# Summary of lattice parameter b and formation energy across crystals of space group Pmc2_1 that contain germanium

The table lists lattice parameter b and formation energy for 19 crystals of space group Pmc2_1 that contain germanium, calculated with MACE-MPA-0 in MACE 0.3.16. Only the mean atomic mass is not computed here. It is derived from the formula.

\begin{tabular}{lrrr}
\hline
crystal & b (Å) & formation energy (eV/atom) & mean atomic mass (u) \\
\hline
PtIrSiGe & 6.09 & -0.541 & 122.0 \\
PdPtGe2 & 6.27 & -0.475 & 111.7 \\
YTaGe2 & 5.46 & -0.405 & 103.8 \\
NiPtGe2 & 6.09 & -0.384 & 99.8 \\
PtRuSiGe & 6.31 & -0.510 & 99.2 \\
CoPtSiGe & 6.11 & -0.486 & 88.7 \\
NiIrSiGe & 5.97 & -0.418 & 87.9 \\
Pd2SiGe & 6.38 & -0.491 & 78.4 \\
NiRuGe2 & 6.19 & -0.282 & 76.3 \\
Ru2SiGe & 6.47 & -0.419 & 75.7 \\
CoNiGe2 & 5.90 & -0.283 & 65.7 \\
ScNbSiGe & 5.18 & -0.598 & 59.6 \\
CoNiSiGe & 5.81 & -0.400 & 54.6 \\
Ni2SiGe & 5.77 & -0.395 & 54.5 \\
SiGe & 5.58 & 0.011 & 50.4 \\
Ti2SiGe & 5.04 & -0.665 & 49.1 \\
ZnCdGeO4 & 5.32 & -1.507 & 44.9 \\
HgGeH2O4 & 4.94 & -1.138 & 42.4 \\
ZrGeO4 & 5.24 & -2.511 & 38.0 \\
\hline
\end{tabular}

The mean atomic mass and the lattice parameter b tend to rise together, with some exceptions. YTaGe2 and Ru2SiGe run against this: YTaGe2 has the higher mean atomic mass (103.8 u against 75.7 u), yet its lattice parameter b is smaller, 5.46 Å against 6.47 Å. Some of these crystals exist only on paper, and the calculations do not tell which of them can be made.